# The mean nearest-neighbour distance, density of states near the Fermi level and surface energy of films with (010) faces as calculated

I used the unnamed code with r2SCAN to calculate the mean nearest-neighbour distance, density of states near the Fermi level and surface energy of 14 films with (010) faces. The table collects the results.

```
crystal,crystal structure,film,mean nearest-neighbour distance (Å),DOS within 0.2 eV of the Fermi level (states/eV per atom),surface energy (J/m²)
TaW(010),P2/m,6.8 Å,2.722,0.918,3.110
TiWO4(010),Cmmm,6.9 Å,1.922,0.722,0.950
CoGe(010),C2/m,9.3 Å,2.335,0.710,1.746
TiNbB2(010),Amm2,8.2 Å,2.049,0.657,3.711
TiPtSi2(010),Pmc2_1,4.7 Å,2.441,0.636,1.270
ZrTiSi2(010),Pmn2_1,13.5 Å,2.512,0.485,2.539
NiPdSiGe(010),Pmn2_1,10.9 Å,2.377,0.385,1.497
ThWB4(010),Cmmm,9.6 Å,2.043,0.368,2.330
ZrTiNbN3(010),Imm2,6.6 Å,2.122,0.364,1.490
TaAsP(010),C2/m,8.3 Å,2.441,0.341,1.888
LuRuB4(010),Pbam,5.7 Å,1.913,0.330,3.118
Ba6NO3F2(010),C2/m,11.7 Å,2.605,0.316,0.412
Cd5HgO6(010),C2/m,5.0 Å,2.289,0.283,1.563
WP2(010),Cmc2_1,22.3 Å,2.272,0.248,1.540
```

The density of states near the Fermi level ranges from 0.248 states/eV per atom for WP2(010) to 0.918 states/eV per atom for TaW(010). I see no clear relation between the density of states near the Fermi level and the surface energy in this table.